The table lists the effective electron mass, volume per atom and density of 9 crystals that contain oxygen, which we calculate with MS0 in VASP.

| crystal | structure | electron mass (mₑ) | volume per atom (Å³) | density (g/cm³) |
|---|---|---|---|---|
| Mg3Zn2O5 | R-3m | 0.311 | 9.493 | 5.0 |
| KTaO3 | cubic perovskite | 0.406 | 12.764 | 7.0 |
| YGaO3 | R-3c | 0.507 | 11.028 | 6.2 |
| SrTaNO2 | P4mm | 0.518 | 13.694 | 7.6 |
| BaTaNO2 | P4mm | 0.519 | 14.441 | 8.4 |
| SiO2 | P2_1 | 0.563 | 15.354 | 2.2 |
| LiScO2 | P6_3/mmc | 0.587 | 12.541 | 2.8 |
| ScGaO3 | R-3c | 1.420 | 10.393 | 5.2 |
| MgHfO3 | R-3 | 2.107 | 11.343 | 7.3 |

Among the crystals, BaTaNO2 reaches the highest density with 8.4 g/cm³, while SiO2 shows the lowest density with 2.2 g/cm³. For these crystals, knowing the volume per atom tells us little about the density. We compute the density as mean atomic mass over volume per atom. Taking the mass in u and the volume in Å³, a factor of 1.6605 converts the result to g/cm³. Grouping the 3 crystals that contain tantalum gives a mean density of 7.7 g/cm³. Outside this group the mean is 4.8 g/cm³.